**Exercise: maximum zone-centre phonon frequency without LO shift, mean nearest-neighbour distance and effective electron mass for crystals that contain arsenic**

The table holds calculated maximum zone-centre phonon frequency without LO shift, mean nearest-neighbour distance and effective electron mass for 18 crystals that contain arsenic. The method was LDA, and the program was VASP. The mean atomic mass does not come from the calculations. It is found from the formula alone.

| crystal | mean atomic mass (u) | max. phonon at Γ, no LO shift (cm⁻¹) | mean nearest-neighbour distance (Å) | electron mass (mₑ) |
|---|---|---|---|---|
| Al2SbAs (R3m) | 63 | 361 | 2.50 | 0.099 |
| B3SbAsP (Imm2) | 43 | 731 | 2.05 | 0.334 |
| Ga4Sb2AsP (I-4) | 79 | 348 | 2.43 | 0.036 |
| In4AsP3 (Pmm2) | 78 | 333 | 2.54 | 0.027 |
| Al2SbAs (P3m1) | 63 | 366 | 2.52 | 0.196 |
| AlInAs2 (P-4m2) | 73 | 350 | 2.49 | 0.056 |
| Al2Ga2InAs5 (Imm2) | 68 | 380 | 2.46 | 0.054 |
| PtAs2 (C2/c) | 115 | 295 | 2.41 | 0.114 |
| BAs (zinc blende) | 43 | 699 | 2.06 | 0.293 |
| Al3Ga2As5 (R3m) | 60 | 382 | 2.44 | 0.074 |
| AlAs (wurtzite) | 51 | 363 | 2.44 | 0.304 |
| Al6SbAs5 (P3m1) | 55 | 386 | 2.46 | 0.318 |
| Al3Sb2As (I-4m2) | 67 | 354 | 2.56 | 0.136 |
| Al2Ga3As2P3 (R3m) | 51 | 450 | 2.37 | 0.362 |
| Al4AsP3 (Amm2) | 34 | 431 | 2.37 | 0.296 |
| MgSiAs2 (I-42d) | 51 | 393 | 2.41 | 0.340 |
| Ga4AsP3 (Amm2) | 56 | 363 | 2.35 | 0.333 |
| Al2AsP (P-4m2) | 40 | 419 | 2.39 | 0.289 |

As a rule, the effective electron mass is smaller in the crystals whose mean atomic mass is higher. The rule is not strict. Not every pair follows the trend. Take Al2Ga3As2P3 and Al4AsP3, with a mean atomic mass of 51 u and 34 u. The effective electron mass values are 0.362 mₑ and 0.296 mₑ. So the effective electron mass of Al2Ga3As2P3 is larger, against the trend.

Take the 3 crystals that contain indium. Their effective electron mass is 0.046 mₑ on average. The remaining crystals average 0.235 mₑ. Of all the crystals, Al2Ga3As2P3 has the largest effective electron mass. It is 0.362 mₑ. At the other end stands In4AsP3, with 0.027 mₑ.

The calculations say nothing about whether each crystal can actually be made. Some of them exist only on paper.